**Crystals of space group P3_121: formation energy and lattice parameter a**

This page gathers formation energy and lattice parameter a for 13 crystals of space group P3_121. None of these numbers are measured. They come from PBE+U calculations run in VASP.

| crystal | formation energy (eV/atom) | a (Å) |
|---|---|---|
| SrVBO5 | -2.880 | 7.254 |
| CrSnBO5 | -2.019 | 7.220 |
| CaVAlO5 | -2.970 | 7.079 |
| MnBSbO5 | -2.018 | 6.786 |
| GdSiBO5 | -3.378 | 6.712 |
| EuCu2GeSe4 | -0.913 | 6.511 |
| MnBPO5 | -2.591 | 6.423 |
| EuCu2GeS4 | -1.036 | 6.181 |
| BaCoO2 | -2.155 | 5.914 |
| VGaO4 | -2.305 | 5.453 |
| SrLi2CrO4 | -2.481 | 5.193 |
| Li2TmNiO4 | -2.256 | 5.149 |
| Li2EuSiO4 | -3.014 | 5.075 |

Knowing the formation energy of one of these crystals tells you little about its lattice parameter a.